## Computed density and mean nearest-neighbour distance for crystals that contain zinc

For 13 crystals that contain zinc, the density and mean nearest-neighbour distance were calculated with r2SCAN+D3(BJ) using VASP. The results are tabulated below. Unlike the other columns, the mean atomic mass followed directly from the formula.

\begin{tabular}{lrrrr}
\hline
crystal & structure & density (g/cm³) & mean nearest-neighbour distance (Å) & mean atomic mass (u) \\
\hline
Mg5ZnO6 & P31m & 3.4 & 1.96 & 23.6 \\
LiZnP & half-Heusler & 3.8 & 2.45 & 34.4 \\
ZnGa2S4 & R3m & 4.0 & 2.30 & 47.6 \\
ZnGa2S4 & I-42m & 3.9 & 2.29 & 47.6 \\
Zn2PCl & P3m1 & 3.7 & 2.32 & 49.3 \\
ZnSnO2 & Pm & 6.1 & 2.05 & 54.0 \\
ZnCd2Cl6 & P-3m1 & 4.0 & 2.58 & 55.9 \\
Zn2PBr & P3m1 & 4.3 & 2.35 & 60.4 \\
ZnIn2S4 & P6\_3mc & 4.4 & 2.44 & 60.5 \\
ZnSn3O4 & Pmm2 & 5.9 & 2.10 & 60.7 \\
Zn2PI & P3m1 & 4.7 & 2.40 & 72.2 \\
ZnTeCl & Pmma & 4.7 & 2.36 & 76.1 \\
ZnHgAsI & P3m1 & 6.7 & 2.61 & 116.9 \\
\hline
\end{tabular}

ZnHgAsI came out with the highest density (6.7 g/cm³), while Mg5ZnO6 had the lowest density (3.4 g/cm³). The table showed a tendency for the mean atomic mass to be higher in crystals whose density was higher. One case ran the other way: ZnSnO2, with the higher density (6.1 g/cm³ against 4.4 g/cm³ for ZnIn2S4), had a mean atomic mass of 54.0 u, lower than the 60.5 u of ZnIn2S4. ZnIn2S4 had heavier atoms than ZnSnO2 and was still less dense. This followed entirely from the larger volume per atom, 22.672 Å³ compared with 14.675 Å³, since density is mean atomic mass over volume per atom. Series: Zn2PCl 3.7 g/cm³, Zn2PBr 4.3 g/cm³, Zn2PI 4.7 g/cm³. Down the group, the density rose at each step.